## Data on films that contain tellurium: band gap, surface energy and electron affinity

Listed here are 13 films that contain tellurium with their band gap, surface energy and electron affinity, all calculated with PBEsol using Quantum ESPRESSO.

| crystal | crystal structure | film | band gap (eV) | surface energy (J/m²) | electron affinity (eV) |
|---|---|---|---|---|---|
| InTe(110) | C2/m | 12.4 Å | 0.196 | 0.253 | 4.961 |
| HgTe(10-10) | wurtzite | 12.0 Å | 0.349 | 0.151 | 4.508 |
| Ge3SnTe4(010) | Cm | 6.3 Å | 0.302 | 0.444 | 4.352 |
| TaBiTe4(100) | Pmn2_1 | 7.7 Å | 0.494 | 0.284 | 4.335 |
| Sc2GeTe2Se2(100) | Imm2 | 11.2 Å | 0.377 | 0.248 | 4.231 |
| HgCdTe2(11-20) | P3m1 | 9.2 Å | 1.143 | 0.185 | 4.069 |
| Zn3Hg2Te5(100) | I-4m2 | 8.8 Å | 0.917 | 0.254 | 4.016 |
| ZrGeTe4(110) | Cmc2_1 | 3.8 Å | 1.084 | 0.472 | 3.958 |
| AgInTe2(11-20) | R3m | 4.6 Å | 1.573 | 0.208 | 3.876 |
| Zn4TeSe2S(11-20) | P3m1 | 8.0 Å | 1.988 | 0.283 | 3.588 |
| ZnCdHgTe3(100) | Imm2 | 4.5 Å | 1.560 | 0.214 | 3.583 |
| Zn4HgTe5(11-20) | R3m | 4.4 Å | 1.959 | 0.236 | 3.344 |
| Cs2Te(001) | Pnma | 5.7 Å | 1.484 | 0.136 | 0.925 |

On the whole, a larger electron affinity goes with a smaller band gap. Zn4TeSe2S(11-20) is an exception: its electron affinity is larger than that of Cs2Te(001) (3.588 eV against 0.925 eV), yet its band gap is larger (1.988 eV against 1.484 eV). Averaged over the 4 crystals that contain zinc, the band gap is 1.606 eV. For the others the mean is 0.778 eV.